Lattice parameter a, formation energy and density of crystals of space group Im-3m that contain gallium

The table below lists the lattice parameter a, formation energy and density of 6 crystals of space group Im-3m that contain gallium. All values were calculated with PBEsol in GPAW 26.7.0.

| crystal | a (Å) | formation energy (eV/atom) | density (g/cm³) |
|---|---|---|---|
| Al3GaF12 | 7.358 | -3.270 | 3.2 |
| AlGa3F12 | 7.553 | -2.798 | 3.6 |
| MnGa4 | 5.535 | -0.208 | 6.5 |
| ZrGa3Ir4 | 6.179 | -0.499 | 15.1 |
| AlGa3Ir4 | 6.036 | -0.524 | 15.2 |
| Ga3Ir4Si | 6.029 | -0.377 | 15.2 |

Crystals with a higher formation energy tend to have a smaller lattice parameter a. The tendency does not hold for AlGa3F12 and Al3GaF12. Of the two, AlGa3F12 has the higher formation energy, at -2.798 eV/atom compared with -3.270 eV/atom. Its lattice parameter a, however, is larger: 7.553 Å compared with 7.358 Å.